The table below lists the mean nearest-neighbour distance and density of 14 elemental crystals, all calculated with PET-MAD-S 1.6+D3(BJ) in UPET.

| crystal | structure | mean nearest-neighbour distance (Å) | density (g/cm³) |
|---|---|---|---|
| H | Cmce | 0.74 | 0.1 |
| N | Pa-3 | 1.09 | 1.1 |
| N | P4_2/mnm | 1.09 | 1.1 |
| N | R-3c | 1.09 | 1.1 |
| S | P3_121 | 2.07 | 2.1 |
| Cl | Cmce | 2.01 | 2.2 |
| O | P3_221 | 1.43 | 2.4 |
| C | I4/mmm | 1.52 | 3.4 |
| C | P6_3/mmc | 1.53 | 3.6 |
| Br | Cmce | 2.35 | 4.2 |
| Se | P3_121 | 2.38 | 4.8 |
| I | Cmce | 2.78 | 5.2 |
| Ge | P6_3/mmc | 2.45 | 5.3 |
| Te | P3_121 | 2.84 | 6.1 |

The largest mean nearest-neighbour distance in the table belongs to Te, at 2.84 Å, while H has the smallest, at 0.74 Å. On the whole, crystals with a higher density also tend to have a larger mean nearest-neighbour distance, although the trend is not without exceptions. A counterexample is C (I4/mmm), whose density (3.4 g/cm³) is higher than that of S (2.1 g/cm³) but whose mean nearest-neighbour distance (1.52 Å) is smaller than the value for S (2.07 Å).